Calculations with PBE in CP2K supplied the density of states near the Fermi level and maximum atomic spin moment shown here for 10 point defects in crystals that contain vanadium. Relaxation of the structures had been done with PBE+D3(BJ) ahead of these runs.

```
crystal   crystal structure                                     defect  DOS within 0.4 eV of the Fermi level (states/eV per atom)  max. spin moment of an atom (μB)
VWSe2S2                P3m1          S-on-V antisite, cell of 24 atoms                                                       0.28                               0.0
NbVW2S8                Pmm2  S vacancy (site 4 of 4), cell of 23 atoms                                                       0.23                               0.0
VWS4                  P-6m2                                     25% As                                                       0.41                               0.6
VReS4                 P-6m2                                     25% Sb                                                       0.40                               0.6
VWO4                  P-6m2                 As-doped, cell of 24 atoms                                                       0.35                               0.7
VWSeS3                 P3m1          S-on-W antisite, cell of 24 atoms                                                       0.45                               0.9
VMoS4                 P-6m2                 Nb-doped, cell of 24 atoms                                                       0.39                               1.0
VWMo2Se8              P-6m2               Mo vacancy, cell of 35 atoms                                                       0.41                               1.1
TaVSe4                P-6m2               Ta vacancy, cell of 23 atoms                                                       0.49                               1.2
NbVSe4                P-6m2                 Ge-doped, cell of 24 atoms                                                       0.55                               1.2
```

Among all entries, Ge-doped NbVSe4 shows the highest density of states near the Fermi level (0.55 states/eV per atom) and the S vacancy in NbVW2S8 the lowest (0.23 states/eV per atom). Crystals with a larger maximum atomic spin moment mostly have a higher density of states near the Fermi level as well, though not without exceptions. Consider Nb-doped VMoS4 and VWS4 with 25% As. Although the maximum atomic spin moment of Nb-doped VMoS4 is larger (1.0 μB against 0.6 μB), its density of states near the Fermi level is lower: 0.39 states/eV per atom against 0.41 states/eV per atom.